# Arsenic vacancies in crystals that contain arsenic: outward shift of the neighbours, defect formation energy and maximum shift of a host atom

Values of outward shift of the neighbours, defect formation energy and maximum shift of a host atom were computed with r2SCAN in the unnamed code for 11 arsenic vacancies in crystals that contain arsenic. They are listed below.

```
crystal,crystal structure,defect,mean outward shift of neighbours (Å),defect formation energy (eV),max. shift of a host atom (Å)
Sn4As3P,Pm-3m,"As vacancy, cell of 31 atoms",0.0,1.213,0.02
ScPd7As2,I4/mmm,"As vacancy, cell of 29 atoms",0.0,1.763,0.11
In4As2PN,R3m,"As vacancy (site 1 of 2), cell of 31 atoms",-0.2,2.028,0.29
Ga2AsN,Cm,"As vacancy (site 1 of 4), cell of 31 atoms",-0.3,2.220,0.49
In3SbAs2,Pm,"As vacancy (site 4 of 4), cell of 23 atoms",-0.2,2.581,0.72
In7As6P,R3,"As vacancy (site 2 of 2), cell of 27 atoms",-0.2,3.001,0.71
LaOs4As12,Im-3,"As vacancy, cell of 33 atoms",0.1,3.063,0.23
AlGa7As8,Pm,"As vacancy (site 5 of 6), cell of 31 atoms",-0.2,3.723,0.71
NiRhAs,P4/nmm,"As vacancy, cell of 23 atoms",0.0,3.765,0.06
Y8SbAs3Te4,R-3m,"As vacancy, cell of 31 atoms",0.0,4.669,0.06
LuAsO4,I4_1/amd,"As vacancy, cell of 47 atoms",-0.4,9.649,1.79
```

For most crystals in the table, a larger maximum shift of a host atom corresponds to a smaller outward shift of the neighbours. This does not hold for the As vacancy in In3SbAs2 and the As vacancy in Ga2AsN: the As vacancy in In3SbAs2 has the larger maximum shift of a host atom of the two, 0.72 Å compared with 0.49 Å, while its outward shift of the neighbours of -0.2 Å is larger than the -0.3 Å of the As vacancy in Ga2AsN. The As vacancy in LaOs4As12 and the As vacancy in Sn4As3P form another exception. Although the As vacancy in LaOs4As12 has a larger maximum shift of a host atom than the As vacancy in Sn4As3P (0.23 Å and 0.02 Å), the outward shift of the neighbours of the As vacancy in LaOs4As12 (0.1 Å) is larger than that of the As vacancy in Sn4As3P (0.0 Å). The As vacancy in LuAsO4 has the largest maximum shift of a host atom (1.79 Å) and the As vacancy in Sn4As3P the smallest (0.02 Å).

Here the defects carry no charge, and the energies are calculated for atoms exchanged with the pure elements.